**Reading a table of band gaps for crystals of space group Pmm2 that contain silicon**

We calculated the band gaps of 8 crystals of space group Pmm2 that contain silicon with HSE06, running the calculations in VASP. The table gathers the results. The structures used here were relaxed beforehand with r2SCAN, another method. One column needs no calculation at all: the mean atomic mass comes straight from the formula.

<table>
<tr><th>crystal</th><th>mean atomic mass (u)</th><th>band gap (eV)</th></tr>
<tr><td>NiIrSi2</td><td>76.8</td><td>0.00</td></tr>
<tr><td>Si5Sn3</td><td>62.1</td><td>0.40</td></tr>
<tr><td>Zr2HfSiN4</td><td>55.6</td><td>0.00</td></tr>
<tr><td>NiPdSi2</td><td>55.3</td><td>0.00</td></tr>
<tr><td>Si2SnC</td><td>46.7</td><td>0.00</td></tr>
<tr><td>Si5Ge3</td><td>44.8</td><td>0.93</td></tr>
<tr><td>ZrSiGe2O6</td><td>36.1</td><td>2.70</td></tr>
<tr><td>TiSi2Ge4SnO16</td><td>32.1</td><td>3.50</td></tr>
</table>

A crystal with a higher mean atomic mass will, more often than not, have a smaller band gap. Not every pair follows this rule. Si5Sn3 has a higher mean atomic mass than Si2SnC (62.1 u against 46.7 u), yet its band gap is larger: 0.40 eV against 0.00 eV.